Mean nearest-neighbour distance and surface energy of films with (100) faces

For each of 9 films with (100) faces, we calculated the mean nearest-neighbour distance and surface energy with MEAM, using LAMMPS 22 Jul 2025.

| crystal | crystal structure | film | mean nearest-neighbour distance (Å) | surface energy (J/m²) |
|---|---|---|---|---|
| PtMo(100) | Pmma | 4.5 Å | 2.738 | 2.3 |
| TiAl2Ni(100) | I4/mmm | 4.3 Å | 2.634 | 1.0 |
| Ni4Pt3(100) | C2/m | 10.7 Å | 2.536 | 2.0 |
| Ni5Pd2(100) | C2/m | 8.0 Å | 2.506 | 1.9 |
| Cu2Pt(100) | I4/mmm | 5.5 Å | 2.503 | 1.7 |
| Ni6Pt(100) | C2/m | 5.0 Å | 2.491 | 1.7 |
| CoCu(100) | C2/m | 16.4 Å | 2.490 | 1.4 |
| Co2Pd(100) | Immm | 3.9 Å | 2.488 | 2.2 |
| CoCu4(100) | C2/m | 3.6 Å | 2.487 | 1.5 |

No clear relation between mean nearest-neighbour distance and surface energy shows up in this table. TiAl2Ni(100) and PtMo(100) mark the lower and upper limits of the surface energy, with 1.0 J/m² and 2.3 J/m² respectively. With almost equal mean nearest-neighbour distance, 2.488 Å for Co2Pd(100) and 2.487 Å for CoCu4(100), the two crystals still differ clearly in surface energy: 2.2 J/m² and 1.5 J/m².